Let's start with the table. It has 8 films with (110) faces, and the work function, surface energy and mean nearest-neighbour distance for each come from calculations with PBE in Quantum ESPRESSO 7.5.

| crystal | crystal structure | film | work function (eV) | surface energy (J/m²) | mean nearest-neighbour distance (Å) |
|---|---|---|---|---|---|
| IrRu(110) | P4/mmm | 9.6 Å | 5.2 | 3.109 | 2.647 |
| YInN2(110) | P4/mmm | 4.8 Å | 3.6 | 0.762 | 2.291 |
| NbTe4(110) | P4/mcc | 9.4 Å | 4.1 | 0.136 | 2.859 |
| Ti4CN3(110) | P4/mmm | 10.7 Å | 3.2 | 1.342 | 2.078 |
| TiMoSi4(110) | F222 | 8.2 Å | 4.2 | 2.290 | 2.490 |
| FeNi(110) | P4/mmm | 7.1 Å | 4.6 | 2.378 | 2.478 |
| Zr2HfTi2N5(110) | I4/mmm | 4.5 Å | 2.6 | 1.353 | 2.139 |
| LiInO(110) | P4/mmm | 6.4 Å | 3.8 | 0.409 | 2.128 |

The mean nearest-neighbour distance spans from 2.078 Å for Ti4CN3(110) up to 2.859 Å for NbTe4(110). Now compare mean nearest-neighbour distance with work function: crystals with a larger mean nearest-neighbour distance mostly have a larger work function too.

Against the trend, NbTe4(110) has a larger mean nearest-neighbour distance than FeNi(110), 2.859 Å against 2.478 Å, and a work function that is smaller, 4.1 eV against 4.6 eV. Compare Zr2HfTi2N5(110) and LiInO(110). Their mean nearest-neighbour distance is nearly the same, 2.139 Å and 2.128 Å, but their work function differs clearly, 2.6 eV against 3.8 eV.